Ionisation energy and band gap of films with (11-20) faces

Listed below are 8 films with (11-20) faces together with their ionisation energy and band gap. The values come from PBE+D3(BJ) calculations performed in Quantum ESPRESSO 7.5. Structural relaxation was carried out beforehand with PBE, and the resulting structures were used without further change.

| crystal | crystal structure | film | ionisation energy (eV) | band gap (eV) |
|---|---|---|---|---|
| Al4AsP3(11-20) | R3m | 7.9 Å | 5.63 | 1.32 |
| LaLuO3(11-20) | P3m1 | 7.5 Å | 4.18 | 2.82 |
| Zn2TeSe(11-20) | P3m1 | 8.4 Å | 5.53 | 1.85 |
| Na3BrCl2(11-20) | P-6m2 | 6.0 Å | 6.23 | 3.99 |
| LiCl(11-20) | wurtzite | 7.9 Å | 7.60 | 5.86 |
| Al2O3(11-20) | R-3 | 9.7 Å | 7.35 | 3.70 |
| CdTe(11-20) | wurtzite | 7.0 Å | 5.48 | 1.75 |
| MgZnO2(11-20) | P3m1 | 9.9 Å | 5.78 | 2.07 |

Of all entries, LiCl(11-20) shows the largest band gap (5.86 eV). At the other end stands Al4AsP3(11-20), with 1.32 eV. Crystals with a larger band gap tend to have a higher ionisation energy as well, although the trend is not without exceptions. One departure concerns LaLuO3(11-20) and Al4AsP3(11-20). The band gap is 2.82 eV for LaLuO3(11-20) and 1.32 eV for Al4AsP3(11-20), while the ionisation energy is 4.18 eV and 5.63 eV respectively, so the ionisation energy of LaLuO3(11-20) is lower despite the larger band gap.